This screening covers 17 crystals of four elements. For each crystal, the bulk modulus, shear modulus and elastic constant C11 were computed at the PET-MAD-S 1.6 level using UPET 0.3.1.

| crystal | bulk modulus (GPa) | shear modulus (GPa) | C11 (GPa) |
|---|---|---|---|
| AlIn2AsP2 (P-3m1) | 81.5 | 43.49 | 139.24 |
| LuYAgOs (F-43m) | 96.1 | 34.50 | 135.27 |
| Hf2NbVN4 (P-6m2) | 265.4 | 183.12 | 519.77 |
| MgHfCu2Te4 (I-4) | 48.7 | 10.58 | 58.35 |
| B4SbAs2P (R3m) | 133.5 | 112.96 | 294.69 |
| NaLiTa2O4 (P-3m1) | 145.6 | 106.56 | 379.16 |
| HfTi4NbC6 (P3m1) | 245.5 | 179.52 | 484.79 |
| W2MoSi5Ge (I4mm) | 192.8 | 168.21 | 354.05 |
| LaLuV2O8 (I-4m2) | 116.8 | 39.16 | 210.39 |
| InSi2SbO8 (I-4m2) | 203.9 | 98.49 | 365.29 |
| Cd4Hg3Te6Se (R3m) | 39.3 | 11.38 | 58.82 |
| Li2Pt3SN8 (R-3m) | 154.2 | 64.25 | 227.88 |
| WMoSiB (P3m1) | 236.4 | 138.22 | 357.94 |
| Si5Ge3SnC3 (P3m1) | 110.4 | 61.39 | 187.80 |
| Mg5TeSe2S2 (I4mm) | 55.9 | 37.69 | 122.59 |
| CsCd4AsN2 (P4/mmm) | 42.1 | 14.53 | 107.58 |
| AlIn4As3P2 (I-4m2) | 62.3 | 29.41 | 108.00 |

Sorting by bulk modulus roughly sorts the crystals by elastic constant C11 as well. Where the bulk modulus is higher, the elastic constant C11 is usually higher. An example against the trend is W2MoSi5Ge. Its bulk modulus of 192.8 GPa exceeds the 145.6 GPa of NaLiTa2O4. Its elastic constant C11 of 354.05 GPa is nonetheless lower than that of NaLiTa2O4, which is 379.16 GPa. Splitting the table helps here. The 3 crystals that contain tellurium average 79.92 GPa in elastic constant C11, and the rest average 276.56 GPa.